For 9 crystals of space group F-43m, the Debye temperature, volume per atom and elastic constant C11 were calculated with PET-OMat-S, using UPET 0.3.1. The table collects the results.

| crystal | elastic Debye temperature (K) | volume per atom (Å³) | C11 (GPa) |
|---|---|---|---|
| AlAgPtRu | 263.7 | 15.15 | 203.3 |
| LiInPtPb | 122.4 | 19.96 | 70.8 |
| TaCo4Mo | 456.9 | 12.29 | 352.8 |
| TiCoNiMo | 395.1 | 12.96 | 245.1 |
| TaReW2 | 353.8 | 16.29 | 483.8 |
| YNbFe4 | 343.8 | 14.48 | 173.6 |
| Co5CuTe8 | 233.8 | 21.55 | 120.0 |
| MgCo4NiO8 | 513.6 | 9.62 | 241.9 |
| TiVIrMo | 420.3 | 14.63 | 413.2 |

The volume per atom and the Debye temperature tend to move in opposite directions: a larger volume per atom usually comes with a lower Debye temperature. TaReW2 and AlAgPtRu go against the tendency. With 16.29 Å³ against 15.15 Å³, the volume per atom of TaReW2 is larger, while its Debye temperature, 353.8 K, is higher than that of AlAgPtRu, 263.7 K. Of all entries, Co5CuTe8 shows the largest volume per atom and MgCo4NiO8 the smallest volume per atom.